We used the unnamed code with PBEsol to calculate the mean nearest-neighbour distance and c-axis phonon-limited resistivity at 300 K of 15 crystals of space group R-3m, and the table summarizes what came out.

| crystal | mean nearest-neighbour distance (Å) | c-axis phonon-limited resistivity at 300 K (μΩ cm) |
|---|---|---|
| TiAlC2 | 2.14 | 23 |
| TiTaC2 | 2.18 | 14 |
| HfTiC2 | 2.21 | 13 |
| HfTaC2 | 2.24 | 14 |
| ZrHfN2 | 2.25 | 14 |
| Hf3N2 | 2.25 | 25 |
| Zn2InN | 2.32 | 53 |
| Nb2AlC | 2.35 | 32 |
| Cu | 2.51 | 2 |
| Al2SbP | 2.61 | 20 |
| Ru | 2.62 | 19 |
| Li3Al2 | 2.71 | 12 |
| AgPt | 2.77 | 4 |
| Au | 2.87 | 3 |
| Lu | 3.34 | 46 |

At one end of the range sits Lu, whose mean nearest-neighbour distance is 3.34 Å, and at the other end sits TiAlC2, with 2.14 Å. Within this table, the mean nearest-neighbour distance and the c-axis phonon-limited resistivity at 300 K show no clear relation to each other. Zn2InN and Nb2AlC have nearly the same mean nearest-neighbour distance (2.32 Å and 2.35 Å), yet their c-axis phonon-limited resistivity at 300 K differs clearly, 53 μΩ cm against 32 μΩ cm.